Work function, density of states near the Fermi level and mean nearest-neighbour distance for films with (111) faces

Each of the 10 films with (111) faces below appears with its work function, density of states near the Fermi level and mean nearest-neighbour distance, computed with LDA in Quantum ESPRESSO.

```
crystal      crystal structure                     film  work function (eV)  DOS within 0.2 eV of the Fermi level (states/eV per atom)  mean nearest-neighbour distance (Å)
Nb(111)                    bcc                    7.5 Å               3.992                                                        1.1                                2.652
Al(111)                    fcc                   16.2 Å               4.213                                                        0.4                                2.816
Cu2Au3(111)                  –  12 Å, Cu at the surface               4.873                                                        0.3                                2.631
NiRu2(111)                   –  13 Å, Ni at the surface               5.089                                                        1.5                                2.534
RhRu2(111)                   –  13 Å, Rh at the surface               5.346                                                        1.1                                2.613
Ru(111)                      –  13 Å, Ru at the surface               5.391                                                        1.2                                2.600
FeNi3(111)          Cu3Au type                    8.0 Å               5.458                                                        0.8                                2.388
Ni(111)                    fcc                    9.9 Å               5.519                                                        1.7                                2.406
Au(111)                      –  12 Å, Au at the surface               5.641                                                        0.3                                2.853
Au3Pt2(111)                  –  12 Å, Pt at the surface               6.180                                                        0.5                                2.799
```

Although the mean nearest-neighbour distance of Cu2Au3(111) (2.631 Å) is close to that of RhRu2(111) (2.613 Å), their density of states near the Fermi level differs clearly, at 0.3 states/eV per atom and 1.1 states/eV per atom. On the whole, the density of states near the Fermi level runs against the mean nearest-neighbour distance, with a larger mean nearest-neighbour distance usually accompanied by a lower density of states near the Fermi level. Compared with FeNi3(111), Ru(111) has the larger mean nearest-neighbour distance (2.600 Å against 2.388 Å), but its density of states near the Fermi level, 1.2 states/eV per atom, is higher than the 0.8 states/eV per atom of FeNi3(111). The 3 crystals that contain gold have a mean density of states near the Fermi level of 0.4 states/eV per atom, while the others average 1.1 states/eV per atom.